Below are calculated values of the formation energy and density of states near the Fermi level for 11 crystals that contain bismuth. The method throughout was PBEsol, run in GPAW 26.7.0.

```
crystal	structure	formation energy (eV/atom)	DOS within 0.2 eV of the Fermi level (states/eV per atom)
YBiTeSe	R3m	-0.7060	0.53
Sc2AlBi3	P-6m2	-0.3342	0.36
Ni2SnBi	P-6m2	-0.1888	0.54
Mg4GaBi	R-3m	-0.1574	0.18
Ni2BiAs	P-6m2	-0.1344	0.61
CaMn2CdBi4	Pmm2	0.0216	0.53
B4BiP3	Amm2	0.0436	0.03
CuAuBi	P4/nmm	0.0502	0.36
In2Ag2Bi	Cm	0.0720	0.38
Cu3Sn2Bi3	Pmm2	0.1774	0.40
Cu3BiP	P-6m2	0.2720	0.51
```

The highest density of states near the Fermi level in the table belongs to Ni2BiAs (0.61 states/eV per atom), and the lowest to B4BiP3 (0.03 states/eV per atom). As far as this table goes, knowing the formation energy of a crystal tells one little about its density of states near the Fermi level.